# Films with (001) faces that contain oxygen, surface energy and band gap

For each of 8 films with (001) faces that contain oxygen, the surface energy and band gap were calculated with LDA, using GPAW, and are entered in the table.

```
crystal      crystal structure    film  surface energy (J/m²)  band gap (eV)
Ta2O5(001)                C2/m   6.9 Å                  0.776           2.54
CdO(001)             rock salt  11.6 Å                  0.849           0.00
TiO2(001)             I4_1/amd   9.5 Å                  1.372           1.45
ScTaO4(001)               P2/c   5.1 Å                  1.540           2.81
NiWO4(001)                P2/c   9.7 Å                  1.577           0.00
VO2(001)              P4_2/mnm   4.1 Å                  1.874           0.00
MoO2(001)             P4_2/mnm   6.7 Å                  1.907           0.00
SiO2(001)             P4_32_12   8.6 Å                  2.244           3.66
```

Range of surface energy: from 0.776 J/m² for Ta2O5(001) up to 2.244 J/m² for SiO2(001). Between the band gap and the surface energy there is no clear connection in this set.